# Calculated change in volume per atom and distance to the site's neighbours of point defects in crystals that contain gallium

We calculate the change in volume per atom and distance to the site's neighbours of 14 point defects in crystals that contain gallium with PBE, using VASP, and collect the results in the table below.

| crystal | crystal structure | defect | change in volume (%) | mean distance to neighbours (Å) |
|---|---|---|---|---|
| Ga2In3As5 | I-4m2 | 10% Te | 4.162 | 2.907 |
| GaSb | zinc blende | 6.25% Sn | 2.223 | 2.878 |
| GaInSbAs | P3m1 | Se-doped, cell of 36 atoms | -0.314 | 2.717 |
| AlGaInSb3 | P3m1 | Zn-doped, +1% biaxial strain in the (0001) plane, cell of 24 atoms | -0.694 | 2.681 |
| AlGa3AsP3 | Amm2 | In-doped, cell of 32 atoms | 1.554 | 2.555 |
| GaInP2 | P-4m2 | Cd-doped, cell of 32 atoms | -0.251 | 2.547 |
| Ga2CdSe4 | I-4 | Al-doped, cell of 35 atoms | 0.073 | 2.459 |
| GaIn2As2P | P3m1 | Si-doped, cell of 24 atoms | -1.760 | 2.400 |
| GaAlN2 | P3m1 | 5.56% Si | 4.460 | 2.273 |
| GaN | zinc blende | Eu-doped, cell of 32 atoms | 3.599 | 2.246 |
| AlGaPN | P3m1 | 25% O, +0.8% biaxial strain in the (0001) plane | 0.146 | 2.103 |
| AlGaAsN | P3m1 | 25% Mg | 1.498 | 2.102 |
| Al3GaIn2N6 | P3m1 | Zn-doped, cell of 48 atoms | -0.061 | 2.054 |
| AlGaInN3 | P3m1 | Ge-doped, cell of 24 atoms | 1.799 | 1.992 |

For distance to the site's neighbours, the values run between 1.992 Å for Ge-doped AlGaInN3 and 2.907 Å for Ga2In3As5 with 10% Te. The change in volume per atom does not follow the distance to the site's neighbours in any clear way here.